### Mean nearest-neighbour distance and formation energy for crystals of three elements

This table holds 11 crystals of three elements. Its columns give the mean nearest-neighbour distance and formation energy. All values came from PBE calculations in SIESTA.

```
crystal    structure  mean nearest-neighbour distance (Å)  formation energy (eV/atom)
CrRuN2          P3m1                               1.9033                     -0.2305
Zn5CoO6         P3m1                               1.9965                     -1.3258
NaTaO3           R-3                               2.0206                     -2.6837
ZnRh2O4       spinel                               2.0439                     -0.9633
Cr6AlSi         Pm-3                               2.3185                     -0.1657
CoNi3Si4          R3                               2.3581                     -0.4753
AlGa2P3           Cm                               2.3942                     -0.4841
LuAl6Cu6        Immm                               2.5948                     -0.3360
Ni5AuSn2        Amm2                               2.6008                     -0.0213
Cd3Pt3Sn2       Pmm2                               2.8510                     -0.1500
CdAu10Sn          C2                               2.9176                     -0.0690
```

A larger mean nearest-neighbour distance generally went with a higher formation energy. This was a tendency, not a strict rule. The tendency failed for ZnRh2O4 and CrRuN2. ZnRh2O4 had a larger mean nearest-neighbour distance (2.0439 Å against 1.9033 Å). But its formation energy of -0.9633 eV/atom was lower than the -0.2305 eV/atom of CrRuN2. AlGa2P3 and Cr6AlSi also broke the trend. The mean nearest-neighbour distance of AlGa2P3 was 2.3942 Å, and that of Cr6AlSi was 2.3185 Å. So AlGa2P3 had the larger mean nearest-neighbour distance. Even so, its formation energy of -0.4841 eV/atom was lower than the -0.1657 eV/atom of Cr6AlSi.